For 8 films that contain zinc, we calculated minimum direct gap and electron affinity with PBEsol as implemented in GPAW, and the results are collected below.

| crystal | crystal structure | film | minimum direct gap (eV) | electron affinity (eV) |
|---|---|---|---|---|
| BaZnSO(100) | Cmcm | 5.9 Å | 2.0 | 2.617 |
| Na4ZnCdS4(001) | I222 | 10.9 Å | 2.2 | 2.695 |
| CaZnF4(010) | Cmmm | 14.1 Å | 4.3 | 3.527 |
| MgZnHgS3(11-20) | P3m1 | 4.0 Å | 2.8 | 3.595 |
| Zn3HgS4(010) | Cm | 7.7 Å | 2.0 | 4.054 |
| ZnS(10-10) | P6_3mc | 10.9 Å | 1.0 | 4.160 |
| Zn2CdO3(010) | Imm2 | 10.0 Å | 0.8 | 5.392 |
| Zn2GeSn2O8(100) | C2/m | 15.6 Å | 1.8 | 5.506 |

The electron affinity runs from 2.617 eV for BaZnSO(100) up to 5.506 eV for Zn2GeSn2O8(100). For most of these crystals, a larger minimum direct gap goes along with a smaller electron affinity. The tendency does not hold for MgZnHgS3(11-20) and BaZnSO(100). The minimum direct gap is 2.8 eV for MgZnHgS3(11-20) and 2.0 eV for BaZnSO(100), while the electron affinity is 3.595 eV and 2.617 eV respectively, so the electron affinity of MgZnHgS3(11-20) is larger. If we split the table, the 5 crystals that contain sulfur average 3.424 eV in electron affinity, the remaining ones 4.808 eV.